## Surface energy, density of states near the Fermi level, mean nearest-neighbour distance and work function calculated for films with (0001) faces

We calculated the surface energy, density of states near the Fermi level, mean nearest-neighbour distance and work function of 9 films with (0001) faces with PBEsol in VASP. The table gives the values.

```
crystal       crystal structure    film  surface energy (J/m²)  DOS within 0.2 eV of the Fermi level (states/eV per atom)  mean nearest-neighbour distance (Å)  work function (eV)
Lu(0001)                    hcp  13.4 Å                  1.297                                                       2.21                                 3.32                 3.4
Zr(0001)                    hcp  15.4 Å                  1.760                                                       1.29                                 3.07                 4.3
Pb(0001)                    hcp   8.8 Å                  0.475                                                       0.94                                 3.44                 4.2
NbSi2(0001)              P6_422  17.5 Å                  2.531                                                       0.60                                 2.57                 4.1
Mg(0001)                   R-3m  20.8 Å                  0.611                                                       0.42                                 3.16                 3.7
Cu(0001)               P6_3/mmc  10.3 Å                  1.611                                                       0.33                                 2.51                 4.9
Ag(0001)                   R-3m   4.7 Å                  0.991                                                       0.29                                 2.87                 4.5
AgAu2(0001)           CdI2 type  14.1 Å                  0.877                                                       0.28                                 2.86                 5.1
Al3Ni2(0001)              P-3m1  14.6 Å                  1.857                                                       0.26                                 2.41                 4.3
```

Across the table, the mean nearest-neighbour distance was generally larger for crystals whose density of states near the Fermi level was higher. NbSi2(0001) did not follow this tendency. Its density of states near the Fermi level was higher than that of Ag(0001) (0.60 states/eV per atom against 0.29 states/eV per atom), yet its mean nearest-neighbour distance was smaller, at 2.57 Å against 2.87 Å. Of the crystals in the table, Lu(0001) had the highest density of states near the Fermi level, at 2.21 states/eV per atom, and Al3Ni2(0001) the lowest density of states near the Fermi level, at 0.26 states/eV per atom.